Results for crystals that contain tantalum: density and mean nearest-neighbour distance

For 13 crystals that contain tantalum, I calculated the density and mean nearest-neighbour distance with PET-OMat-S, using UPET. The values are collected below. The mean atomic mass is not a result of the calculations. It follows directly from the formula.

```
crystal              density (g/cm³)  mean atomic mass (u)  mean nearest-neighbour distance (Å)
TaNbGe2BiSb (Imm2)              10.3                   125                                 2.80
TaW (Cmm2)                      17.7                   182                                 2.78
TaNb3W4 (Cmmm)                  14.5                   149                                 2.76
TaW2Mo (Ama2)                   15.9                   161                                 2.63
TaNbMoSi6 (P2)                   6.9                    60                                 2.56
TaCo3Ni3Mo (Pm)                 11.0                    79                                 2.50
Ce3TaCl3O6 (P6_3/m)              6.5                    62                                 2.32
ZrTa2C3 (P2_1/m)                11.5                    82                                 2.25
Ta2VC3 (Immm)                   11.7                    75                                 2.18
TaFeS2O2 (P2/m)                  6.0                    55                                 2.17
TiTa2C2 (R-3m)                  11.5                    87                                 2.17
TaNb3Mo2C3 (P3m1)                9.3                    76                                 2.17
Ta2NbVC2 (P3m1)                 11.0                    88                                 2.15
```

The highest density in the table belongs to TaW (17.7 g/cm³), and the lowest to TaFeS2O2 (6.0 g/cm³). As a rule, though not without exceptions, a higher mean atomic mass goes together with a higher density in this table.

An exception is TaNbGe2BiSb: its mean atomic mass (125 u) is higher than that of Ta2VC3 (75 u), yet its density (10.3 g/cm³) is lower than that of Ta2VC3 (11.7 g/cm³). The comparison is explained by the volumes per atom. Those of TaNbGe2BiSb and Ta2VC3 are 20.138 Å³ and 10.610 Å³, respectively, so the greater room taken by the atoms of TaNbGe2BiSb gives it the lower density even though they are heavier, density being mass per atom over volume per atom.